## A look at lattice parameter c, Debye temperature and shear modulus in crystals with the wurtzite structure

Using SevenNet and SevenNet-l3i5, we calculated the lattice parameter c, Debye temperature and shear modulus for 9 crystals with the wurtzite structure, and the table shows the results.

| crystal | c (Å) | elastic Debye temperature (K) | shear modulus (GPa) |
|---|---|---|---|
| GePb | 7.56 | 81.1 | 4.13 |
| InSb | 7.69 | 146.4 | 11.30 |
| CuBr | 6.61 | 162.6 | 9.73 |
| CuI | 7.04 | 171.3 | 13.66 |
| InAs | 7.12 | 216.1 | 21.44 |
| InP | 6.89 | 308.7 | 35.39 |
| InN | 5.79 | 364.3 | 50.50 |
| GaN | 5.24 | 583.4 | 94.85 |
| AlN | 5.01 | 901.0 | 114.85 |

No crystal in the table exceeds the shear modulus of AlN, at 114.85 GPa, and none falls below that of GePb, at 4.13 GPa. A higher shear modulus mostly comes with a higher Debye temperature. InSb and CuBr go against this trend. InSb has the higher shear modulus (11.30 GPa against 9.73 GPa), yet its Debye temperature is lower, at 146.4 K against 162.6 K. Down the group, the shear modulus drops steadily: InN 50.50 GPa, InP 35.39 GPa, InAs 21.44 GPa, InSb 11.30 GPa. Split the table in two. The 3 crystals that contain nitrogen average 86.73 GPa in shear modulus, the others 15.94 GPa.